Density of states near the Fermi level and Fermi velocity for a set of crystals of two elements

For 16 crystals of two elements, the density of states near the Fermi level and Fermi velocity were calculated with rSCAN, using VASP 6.6.1, and the results are collected in the following table. Relaxation of the crystal structures was carried out in advance with PBEsol.

| crystal | DOS within 0.2 eV of the Fermi level (states/eV per atom) | mean Fermi velocity (×10⁵ m/s) |
|---|---|---|
| NbC (rock salt) | 0.344 | 8.6 |
| SiSn (I-4m2) | 0.372 | 13.1 |
| GaIn (CsCl type) | 0.394 | 15.1 |
| Ga3Co (P4/mmm) | 0.432 | 6.9 |
| NbN (rock salt) | 0.454 | 8.9 |
| MoAs (NiAs type) | 0.464 | 5.5 |
| SnPb (R-3m) | 0.488 | 14.1 |
| FeCo (Cmmm) | 0.520 | 5.5 |
| CrP (NiAs type) | 0.528 | 3.9 |
| RhAs (NiAs type) | 0.556 | 6.2 |
| CoAs (NiAs type) | 0.578 | 5.2 |
| VNi3 (I4/mmm) | 0.616 | 2.9 |
| GdGa (Cmcm) | 0.669 | 3.7 |
| NbAs (rock salt) | 0.824 | 5.9 |
| Ta2Mo (CdI2 type) | 0.925 | 4.7 |
| TaNb3 (Fm-3m) | 1.388 | 5.6 |

TaNb3 stands at the upper end of the range, with a density of states near the Fermi level of 1.388 states/eV per atom, and NbC at the lower end, with 0.344 states/eV per atom. The table shows a broad inverse tendency: where the Fermi velocity is higher, the density of states near the Fermi level is usually lower. One departure concerns NbAs and CrP. With a Fermi velocity of 5.9 ×10⁵ m/s, NbAs exceeds CrP (3.9 ×10⁵ m/s), while its density of states near the Fermi level, at 0.824 states/eV per atom, is higher than that of CrP, at 0.528 states/eV per atom. Another such case is that of TaNb3 and VNi3. The Fermi velocity of TaNb3, 5.6 ×10⁵ m/s, is higher than that of VNi3, 2.9 ×10⁵ m/s, whereas the density of states near the Fermi level of TaNb3 (1.388 states/eV per atom) is higher than that of VNi3 (0.616 states/eV per atom).